Substitution energy, density of states near the Fermi level and change in volume per atom across a set of point defects in crystals that contain germanium

The table below gives the substitution energy, density of states near the Fermi level and change in volume per atom of 14 point defects in crystals that contain germanium, calculated with LDA in CP2K.

| crystal | crystal structure | defect | substitution energy (eV) | DOS within 0.4 eV of the Fermi level (states/eV per atom) | change in volume (%) |
|---|---|---|---|---|---|
| Si3Ge2Sn2C3 | P3m1 | P-doped, cell of 30 atoms | -0.233 | 0.10 | 3.813 |
| Ge2Sn3 | R-3m | Bi-doped, cell of 30 atoms | 0.182 | 0.17 | 2.312 |
| Si3Ge2C | P3m1 | Sn-doped, cell of 24 atoms | 1.098 | 0.15 | 2.291 |
| SiGeSn2 | P3m1 | Sb-doped, cell of 32 atoms | 0.329 | 0.18 | 2.107 |
| Si2GeSnC2 | P3m1 | N-doped, cell of 24 atoms | -0.951 | 0.10 | 1.080 |
| SiGe2Pb | R3m | Bi-doped, cell of 28 atoms | 0.430 | 0.16 | 0.973 |
| GeSn | P3m1 | As-doped, cell of 24 atoms | 0.225 | 0.17 | 0.835 |
| Si2Ge5Sn | P3m1 | As-doped, cell of 32 atoms | 0.316 | 0.13 | 0.611 |
| Si3Ge2SnC2 | Pmm2 | P-doped, +3% biaxial strain in the (001) plane, cell of 32 atoms | -0.224 | 0.21 | -0.284 |
| Ge | diamond | Si-doped, cell of 32 atoms | 0.048 | 0.03 | -0.375 |
| Si4GeC | P3m1 | P-doped, cell of 24 atoms | 1.058 | 0.16 | -0.442 |
| SiGe3Sn2 | P3m1 | Al-doped, cell of 24 atoms | -0.008 | 0.14 | -1.616 |
| Si4Ge3C | R3m | Co-doped, cell of 32 atoms | 1.075 | 0.17 | -2.043 |
| Si2GeSn | P3m1 | C-doped, cell of 32 atoms | 1.643 | 0.07 | -3.541 |

Of all the crystals listed, P-doped Si3Ge2SnC2 has the highest density of states near the Fermi level (0.21 states/eV per atom) and Si-doped Ge the lowest (0.03 states/eV per atom). Sorting the table by density of states near the Fermi level does not put the change in volume per atom in any recognisable order.